Using VASP 6.6.1 with PBEsol, the density of states near the Fermi level and defect formation energy were calculated for 9 point defects in crystals that contain zirconium, and the results are gathered in the table.

\begin{tabular}{lrrrr}
\hline
crystal & crystal structure & defect & DOS within 0.4 eV of the Fermi level (states/eV per atom) & defect formation energy (eV) \\
\hline
Zr2RuC & P6\_3/mmc & C vacancy, cell of 31 atoms & 0.66 & 1.89 \\
ZrHfC2 & P4/mmm & Zr-on-Hf antisite, cell of 32 atoms & 0.15 & 0.19 \\
ZrTi3Si8 & C222 & Si-on-Ti antisite (site 1 of 2), cell of 24 atoms & 0.39 & 3.93 \\
Zr2AlC & P6\_3/mmc & Al vacancy, cell of 31 atoms & 0.47 & 2.58 \\
ZrTi5N6 & C2/m & Ti vacancy (site 2 of 3), cell of 35 atoms & 0.35 & 3.98 \\
Zr2CuSe4 & spinel & Cu-on-Se antisite, cell of 28 atoms & 0.43 & 3.86 \\
Zr2Hf2C3N & R3m & C-on-N antisite, cell of 32 atoms & 0.16 & 2.08 \\
ZrWN2 & P-6m2 & N vacancy (next to 3 W and 2 Zr), cell of 31 atoms & 0.41 & 1.71 \\
ZrTa2Nb3N6 & Cm & N vacancy (next to 5 Nb and 1 Zr), cell of 35 atoms & 0.31 & 3.00 \\
\hline
\end{tabular}

The density of states near the Fermi level does not follow the defect formation energy in any clear way across this set. Among these crystals, the Ti vacancy in ZrTi5N6 has the highest defect formation energy at 3.98 eV, while the Zr-on-Hf antisite in ZrHfC2 has the lowest at 0.19 eV.